**Densities of states near the Fermi level of crystals of two elements**

Consider the 16 crystals of two elements in the table below, whose densities of states near the Fermi level have been obtained from SCAN calculations run in GPAW. The calculations were done on structures relaxed beforehand with a separate method, r2SCAN. Note that the column for the mean atomic mass comes from the formula alone and not from the calculations.

| crystal | mean atomic mass (u) | DOS within 0.2 eV of the Fermi level (states/eV per atom) |
|---|---|---|
| SiPb3 (R3m) | 162 | 0.22 |
| LaIn3 (Cu3Au type) | 121 | 0.49 |
| PdSb (zinc blende) | 114 | 0.71 |
| InRh (CsCl type) | 109 | 0.53 |
| Cu2Pt (P2_1/m) | 107 | 0.42 |
| Ge3Pb (P-4m2) | 106 | 0.10 |
| BaGe2 (CdI2 type) | 94 | 0.12 |
| MgTe2 (R-3m) | 93 | 0.14 |
| Ge3Sn (P-4m2) | 84 | 0.04 |
| HfSi2 (fluorite) | 78 | 0.78 |
| LuAl2 (cubic Laves) | 76 | 0.57 |
| SiSn (R-3m) | 73 | 0.19 |
| Ge7C (P-43m) | 65 | 0.08 |
| Si3C (Pmma) | 24 | 0.07 |
| YB6 (Pm-3m) | 22 | 0.12 |
| Na3N (ReO3 type) | 21 | 0.67 |

In this set of crystals, knowing the density of states near the Fermi level tells us little about the mean atomic mass. If we split the table, the 4 crystals that contain germanium come to a mean density of states near the Fermi level of 0.09 states/eV per atom, and the remaining ones to 0.41 states/eV per atom.